Listed below are the minimum optical phonon frequency, elastic constant C13 and elastic constant C33 of 10 crystals that contain copper, as calculated using PET-OMAD-S and the UPET code.

```
crystal            min. optical phonon at Γ (cm⁻¹)  C13 (GPa)  C33 (GPa)
Ga2CuSiN4 (P-6m2)                             66.7     111.91      288.2
LiCuSb (P6_3mc)                               64.8      45.54       86.4
MgCu2SeS2 (P3m1)                              46.7      53.19      107.3
Li2CuPS4 (I-4)                                83.2      42.09       59.2
Li2Cu (R3m)                                  113.7      11.94       78.8
SrZnCuGe2 (I-4m2)                             30.6      47.08      120.4
NbCu (NiAs type)                             157.1     140.44      191.2
Al4CuRh (I422)                               130.5      77.77      179.0
Cu3SbTe4 (I-42m)                              51.4      46.94       68.7
Al4CuRu (I422)                               142.4      50.18      169.7
```

The elastic constant C33 is highest for Ga2CuSiN4 (288.2 GPa) and lowest for Li2CuPS4 (59.2 GPa). The data suggest that the elastic constant C33 is generally higher in crystals whose elastic constant C13 is higher.

One departure from the trend involves MgCu2SeS2 and SrZnCuGe2: MgCu2SeS2 has the higher elastic constant C13 of the two (53.19 GPa versus 47.08 GPa) but the lower elastic constant C33 (107.3 GPa versus 120.4 GPa). The mean elastic constant C33 is 74.8 GPa for the 3 crystals that contain lithium and 160.6 GPa for the rest of the set. These results do not imply that all of the crystals can be prepared. Calculations of this kind are silent on that question, and some of the structures are hypothetical.